For 13 crystals of space group Pmn2_1, the Young's modulus, minimum optical phonon frequency and density were calculated with PBEsol using VASP. The results are tabulated below.

| crystal | Young's modulus (GPa) | min. optical phonon at Γ (cm⁻¹) | density (g/cm³) |
|---|---|---|---|
| GaAlP2 | 121 | 94.06 | 3.2 |
| Ga2AsCl | 27 | 46.47 | 4.0 |
| FeNiSi2 | 306 | 141.81 | 6.2 |
| LiBiTeSe | 38 | 26.61 | 6.5 |
| FePI | 174 | 116.69 | 6.8 |
| RuSO | 285 | 188.92 | 6.9 |
| RuAsP | 314 | 133.82 | 7.4 |
| CdPbTe2 | 26 | 23.35 | 7.7 |
| FeSbI | 150 | 108.92 | 8.0 |
| RuAsN | 347 | 142.23 | 8.5 |
| RuSbAs | 236 | 95.96 | 8.8 |
| NiRuGe2 | 228 | 96.04 | 9.1 |
| TiWN | 392 | 133.86 | 11.5 |

TiWN came out with the highest Young's modulus (392 GPa), while CdPbTe2 had the lowest Young's modulus (26 GPa). The table showed a tendency for the Young's modulus to be higher in crystals whose minimum optical phonon frequency was higher.

Against this tendency, the Young's modulus of RuSO (285 GPa) was lower than that of TiWN (392 GPa), even though RuSO had the higher minimum optical phonon frequency (188.92 cm⁻¹ against 133.86 cm⁻¹). Averaged over the 5 crystals that contain ruthenium, the Young's modulus was 282 GPa, against 154 GPa for the rest.